The density of states near the Fermi level, maximum zone-centre phonon frequency without LO shift and minimum optical phonon frequency in this table came from PBEsol calculations run in VASP 6.6.1, one for each of the 18 crystals of space group Pmm2 that contain nitrogen.

| crystal | DOS within 0.2 eV of the Fermi level (states/eV per atom) | max. phonon at Γ, no LO shift (cm⁻¹) | min. optical phonon at Γ (cm⁻¹) |
|---|---|---|---|
| TiMoN2 | 0.084 | 629.10 | 259.6 |
| TiVN2 | 0.774 | 613.50 | 253.9 |
| TaNbN2 | 0.066 | 588.07 | 208.5 |
| NbWCN | 0.116 | 668.78 | 203.4 |
| NbMoN2 | 0.390 | 604.28 | 202.7 |
| HfTi2MoN4 | 0.480 | 696.20 | 183.4 |
| TaNb3N4 | 0.193 | 613.62 | 180.9 |
| ZrHfTi2N4 | 0.273 | 685.26 | 153.1 |
| HfTi2TaN4 | 0.414 | 698.36 | 145.9 |
| TaWN2 | 0.388 | 602.01 | 142.1 |
| AlGaAsN | 0.168 | 580.74 | 117.9 |
| AlInAsN | 0.231 | 609.27 | 109.7 |
| AlGaSbN | 0.307 | 709.88 | 99.1 |
| Ta2WMoN4 | 0.385 | 604.43 | 75.5 |
| Al4SbP2N | 0.115 | 630.56 | 70.3 |
| TaNb3As2N2 | 0.201 | 509.89 | 67.1 |
| BaCaIN | 0.116 | 418.99 | -28.4 |
| AlC2N | 0.096 | 1014.36 | -716.1 |

We looked for a link between density of states near the Fermi level and minimum optical phonon frequency and, for these crystals, did not find a clear one.

We wrote the imaginary phonon frequencies as negative numbers in the table. Wherever one showed up, it told us the structure was not stable as it stood.